## Calculated electron affinity, minimum direct gap, ionisation energy and mean nearest-neighbour distance of films that contain potassium

The table below lists the electron affinity, minimum direct gap, ionisation energy and mean nearest-neighbour distance of 8 films that contain potassium, which we calculate with PBEsol in the unnamed plane-wave code.

| crystal | crystal structure | film | electron affinity (eV) | minimum direct gap (eV) | ionisation energy (eV) | mean nearest-neighbour distance (Å) |
|---|---|---|---|---|---|---|
| KCSN(010) | Pbcm | 16.4 Å | 1.9 | 4.1 | 5.937 | 1.719 |
| KAgSiO3(001) | C2/c | 7.5 Å | 2.9 | 2.3 | 5.166 | 1.871 |
| KAuS(100) | Cmcm | 15.7 Å | 2.5 | 1.9 | 4.389 | 2.589 |
| K4ZnP2(11-20) | R-3m | 11.2 Å | 2.1 | 0.7 | 2.746 | 2.747 |
| KBiS2(11-20) | R-3m | 10.2 Å | 3.2 | 1.2 | 4.394 | 2.803 |
| KSbO3(10-11) | R-3 | 9.1 Å | 2.2 | 2.5 | 4.734 | 2.087 |
| KAgTe(100) | P4/nmm | 14.2 Å | 2.7 | 0.8 | 3.549 | 2.972 |
| KYF4(11-20) | R-3m | 6.0 Å | 1.9 | 6.4 | 8.265 | 2.219 |

The table shows a general tendency for the ionisation energy to increase along with the minimum direct gap, although not in every case. The tendency does not hold for KAuS(100) and KBiS2(11-20). With 1.9 eV against 1.2 eV, KAuS(100) has the larger minimum direct gap, yet its ionisation energy is lower: 4.389 eV against 4.394 eV. KYF4(11-20) has the highest ionisation energy in the table, 8.265 eV, and K4ZnP2(11-20) has the lowest, 2.746 eV.